The table lists the density and mean nearest-neighbour distance of 16 crystals of three elements, calculated with rev-vdW-DF2 in CP2K. The mean atomic mass is fixed by the formula and is not an output of the calculations.

```
crystal           density (g/cm³)  mean nearest-neighbour distance (Å)  mean atomic mass (u)
ZrSiO4 (I4_1/a)              5.09                                1.745                  30.6
Si5GeN8 (I-4)                3.84                                1.758                  23.2
SiH2S (P4/mmm)               2.09                                1.807                  15.5
ZrGeO4 (I4_1/a)              5.91                                1.857                  38.0
Ge3SnO8 (P2)                 6.25                                1.910                  38.7
ZrHfO4 (Cmmm)                7.32                                2.082                  55.6
AlWB (Cmcm)                 10.55                                2.169                  73.9
HfTaC2 (R-3m)               13.76                                2.248                  95.9
ScInN2 (P4/mmm)              6.35                                2.299                  46.9
NbPF (P-6m2)                 4.99                                2.432                  47.6
TiSeS (R3m)                  4.22                                2.489                  53.0
ZrSeS (P-3m1)                4.67                                2.615                  67.4
Cd7Se5S2 (R3m)               5.18                                2.632                  89.0
NbWTe4 (Cm)                  8.10                                2.769                 131.2
La3InN (Pm-3m)               6.64                                2.788                 109.1
SnPbSe2 (P4/mmm)             6.79                                3.090                 121.0
```

HfTaC2 has the highest density in the table (13.76 g/cm³) and SiH2S the lowest (2.09 g/cm³). Crystals with a higher mean atomic mass mostly have a higher density as well. Compare ZrSeS with Ge3SnO8: the mean atomic mass is 67.4 u and 38.7 u respectively, so ZrSeS has the higher mean atomic mass, yet its density is lower (4.67 g/cm³ against 6.25 g/cm³). ZrSeS has heavier atoms than Ge3SnO8, yet it is less dense. The reason is the volume per atom, which is 23.994 Å³ for ZrSeS and only 10.291 Å³ for Ge3SnO8. The tendency also fails for TiSeS and ZrGeO4. Although TiSeS has the higher mean atomic mass of the two (53.0 u, against 38.0 u for ZrGeO4), its density is lower: 4.22 g/cm³ as opposed to 5.91 g/cm³. Why is TiSeS less dense than ZrGeO4 when its atoms are heavier? They take up more room, 20.864 Å³ per atom compared with 10.672 Å³. Crystals that contain silicon (3 of them) have an average density of 3.67 g/cm³, and the others one of 6.98 g/cm³.